### Volume per atom, density and band gap in a set of crystals that contain sulfur

Here we look at 13 crystals that contain sulfur. Their volume per atom, density and band gap were calculated with r2SCAN+D4 in VASP and are given in the table.

| crystal | volume per atom (Å³) | density (g/cm³) | band gap (eV) |
|---|---|---|---|
| LaS (rock salt) | 25.21 | 5.63 | 0.0 |
| CsSN (Amm2) | 25.60 | 3.87 | 0.0 |
| Se3S (Im-3m) | 20.71 | 5.39 | 0.0 |
| ZnIn2S4 (R3m) | 22.80 | 4.40 | 0.6 |
| Sb2TeSeS (R3m) | 27.94 | 5.73 | 0.8 |
| ZnHgS2 (P-4m2) | 22.33 | 6.14 | 0.9 |
| Cd3TeSeS (Imm2) | 29.32 | 5.44 | 1.0 |
| Ga2SeS (R3m) | 23.07 | 4.51 | 1.7 |
| SiS2 (CdI2 type) | 18.26 | 2.79 | 1.7 |
| Bi2SeSCl2 (Pmc2_1) | 27.48 | 6.04 | 2.1 |
| ZnS (zinc blende) | 19.35 | 4.18 | 2.8 |
| Li4H4SeSO10 (P1) | 10.37 | 2.43 | 5.2 |
| Li2H2SO5 (P2_1) | 9.90 | 2.15 | 6.6 |

The highest density belongs to ZnHgS2 (6.14 g/cm³). The lowest density belongs to Li2H2SO5 (2.15 g/cm³). Crystals with a larger volume per atom mostly have a higher density as well. The tendency does not hold everywhere. Compare CsSN and Se3S: the volume per atom is 25.60 Å³ for CsSN and 20.71 Å³ for Se3S, while the density is 3.87 g/cm³ for CsSN and 5.39 g/cm³ for Se3S, so the density of CsSN is lower. Density is the mean atomic mass divided by the volume per atom. With the mass in u and the volume in Å³, multiplying the ratio by 1.6605 gives the density in g/cm³. LaS (25.21 Å³) and CsSN (25.60 Å³) match closely in volume per atom. In density they are clearly apart, with 5.63 g/cm³ and 3.87 g/cm³.

Calculations of this kind do not show whether all of these crystals can actually be made, and some of them exist only on paper.